Listed here are 6 point defects in crystals that contain sulfur together with their distance to the site's neighbours, maximum atomic spin moment, change in volume per atom and maximum gap near the Fermi level, each value having been calculated at the r2SCAN level in GPAW 26.7.0.

| crystal | crystal structure | defect | mean distance to neighbours (Å) | max. spin moment of an atom (μB) | change in volume (%) | max. gap near the Fermi level (eV) |
|---|---|---|---|---|---|---|
| Tl2SnAs2S6 | P-3 | Pb-doped, cell of 33 atoms | 2.65 | 0.07 | 1.0 | 1.253 |
| Al2CdS4 | I-4 | Ge-doped, cell of 35 atoms | 2.40 | 0.16 | 1.1 | 1.958 |
| BeS | zinc blende | 3.7% As | 2.21 | 0.21 | 0.7 | 2.739 |
| NaAlTeS | Pmm2 | As-doped, cell of 32 atoms | 2.43 | 0.25 | -1.7 | 0.300 |
| Mg2CdSe2S | Cmc2_1 | 25% As | 2.62 | 0.27 | 0.4 | 1.417 |
| KCrS2 | R-3m | 14.3% Sr | 3.01 | 2.99 | 0.4 | 1.626 |

The maximum atomic spin moment ranges from 0.07 μB for Pb-doped Tl2SnAs2S6 to 2.99 μB for KCrS2 with 14.3% Sr. A larger maximum atomic spin moment is usually accompanied by a smaller change in volume per atom in this table. Not every crystal fits. KCrS2 with 14.3% Sr has a larger maximum atomic spin moment than As-doped NaAlTeS (2.99 μB against 0.25 μB), but a larger change in volume per atom (0.4 % against -1.7 %).